## Status of the Poisson's ratio, volume per atom, transverse speed of sound and longitudinal speed of sound calculations for crystals of space group R-3m

I have now computed Poisson's ratio, volume per atom, transverse speed of sound and longitudinal speed of sound for 13 crystals of space group R-3m with SevenNet-l3i5, running SevenNet 0.13.0, and the results are collected in the following table.

| crystal | Poisson's ratio | volume per atom (Å³) | transverse speed of sound (km/s) | longitudinal speed of sound (km/s) |
|---|---|---|---|---|
| Sn2Se3S | 0.287 | 27.5 | 1.68 | 3.1 |
| Pb2SeS | 0.296 | 28.6 | 1.73 | 3.2 |
| Sn2SeS3 | 0.270 | 25.4 | 1.99 | 3.5 |
| SrPbF4 | 0.310 | 17.4 | 2.20 | 4.2 |
| CaPbF4 | 0.318 | 16.0 | 2.26 | 4.4 |
| Hf2CO | 0.334 | 12.5 | 2.41 | 4.8 |
| Cu3Ru2 | 0.372 | 13.0 | 2.21 | 4.9 |
| MgS2 | 0.405 | 21.0 | 2.17 | 5.4 |
| CoRuSi4 | 0.436 | 13.9 | 1.97 | 5.8 |
| Mn3Fe3Ge2 | 0.337 | 11.8 | 2.90 | 5.8 |
| Hf2SiGe3N8 | 0.361 | 11.2 | 2.99 | 6.4 |
| Zr3Hf2CN4 | 0.280 | 12.2 | 3.69 | 6.7 |
| NbV2B6 | 0.283 | 8.5 | 5.14 | 9.3 |

The longitudinal speed of sound ranges from 3.1 km/s for Sn2Se3S to 9.3 km/s for NbV2B6. I see a general tendency for a higher longitudinal speed of sound to go with a smaller volume per atom. I note an exception in MgS2 compared with CaPbF4: its longitudinal speed of sound is higher (5.4 km/s versus 4.4 km/s), while its volume per atom is larger (21.0 Å³ versus 16.0 Å³). The 3 crystals that contain selenium have a mean longitudinal speed of sound of 3.3 km/s, while the others average 5.8 km/s.